## Calculated minimum direct gap, density and lattice parameter c of crystals with the wurtzite structure

Listed here are 8 crystals with the wurtzite structure with their minimum direct gap, density and lattice parameter c. I obtained every value from PBE+rVV10L calculations run in VASP.

| crystal | minimum direct gap (eV) | density (g/cm³) | c (Å) |
|---|---|---|---|
| SiC | 3.91 | 3.2 | 5.07 |
| GaN | 1.73 | 6.0 | 5.23 |
| BP | 2.72 | 3.0 | 5.30 |
| SnC | 0.80 | 6.6 | 5.87 |
| CdS | 1.07 | 4.7 | 6.80 |
| InP | 0.54 | 4.6 | 6.87 |
| CdSe | 0.51 | 5.4 | 7.12 |
| CdTe | 0.62 | 5.6 | 7.62 |

I see a general tendency for the lattice parameter c to decrease as the minimum direct gap increases. BP and GaN go against this: BP has the larger minimum direct gap of the two (2.72 eV against 1.73 eV), yet its lattice parameter c is larger (5.30 Å against 5.23 Å). At the top end of lattice parameter c is CdTe with 7.62 Å. At the bottom end is SiC with 5.07 Å.